Crystals of space group P4/mmm: mean nearest-neighbour distance and basal-plane Drude plasma energy

For 6 crystals of space group P4/mmm, the mean nearest-neighbour distance and basal-plane Drude plasma energy below were calculated with PBE in VASP.

```
crystal,mean nearest-neighbour distance (Å),basal-plane Drude plasma energy (eV)
Ru2SiGe,2.587,6.06
ZrHfC2,2.339,3.15
TiCrCN,2.080,3.83
NbMo,2.677,8.00
TaNb2Ru3,2.726,5.41
NbCo2Ru,2.633,4.96
```

TaNb2Ru3 has the largest mean nearest-neighbour distance in the table, 2.726 Å. TiCrCN has the smallest mean nearest-neighbour distance, 2.080 Å. Crystals with a higher basal-plane Drude plasma energy mostly have a larger mean nearest-neighbour distance. The tendency does not hold for Ru2SiGe against TaNb2Ru3. With a basal-plane Drude plasma energy of 6.06 eV against 5.41 eV, Ru2SiGe still has a mean nearest-neighbour distance of 2.587 Å, which is smaller than the 2.726 Å of TaNb2Ru3.